# Computed distance to the site's neighbours, substitution energy and change in volume per atom of tin-doped crystals

For 7 tin-doped crystals, the distance to the site's neighbours, substitution energy and change in volume per atom were obtained from PBE calculations carried out in GPAW, and the results are compiled below.

```
crystal     crystal structure                                                              defect  mean distance to neighbours (Å)  substitution energy (eV)  change in volume (%)
BAs                  wurtzite  Sn-doped, −2% biaxial strain in the (0001) plane, cell of 36 atoms                           2.2022                       2.2                 0.844
Ti6Al16Ir7              Fm-3m                                          Sn-doped, cell of 29 atoms                           2.7519                       1.3                 1.810
Al2CdTe4                  I-4                                          Sn-doped, cell of 35 atoms                           2.9391                       1.3                 1.959
Al10WMo                  P312                                          Sn-doped, cell of 36 atoms                           2.8647                       1.1                 1.435
Al2Ir                  P4/mmm                                          Sn-doped, cell of 24 atoms                           2.9789                       0.8                 0.030
GaInSbAs                 P3m1                                          Sn-doped, cell of 36 atoms                           2.7016                       0.7                -0.022
NaBiH6                    R-3                                          Sn-doped, cell of 32 atoms                           1.8587                      -0.5                -5.295
```

The changes in volume per atom range from -5.295 % for Sn-doped NaBiH6 to 1.959 % for Sn-doped Al2CdTe4. Crystals with a higher substitution energy tend to show a larger change in volume per atom as well.

This tendency is not followed by Sn-doped BAs and Sn-doped Ti6Al16Ir7. Although the substitution energy of Sn-doped BAs is higher (2.2 eV against 1.3 eV), its change in volume per atom of 0.844 % is smaller than the 1.810 % of Sn-doped Ti6Al16Ir7. The 4 crystals that contain aluminium show a mean change in volume per atom of 1.308 %, compared with -1.491 % for the remaining ones.

Only neutral defects are included, and the pure elements are taken as the reservoir for exchanged atoms.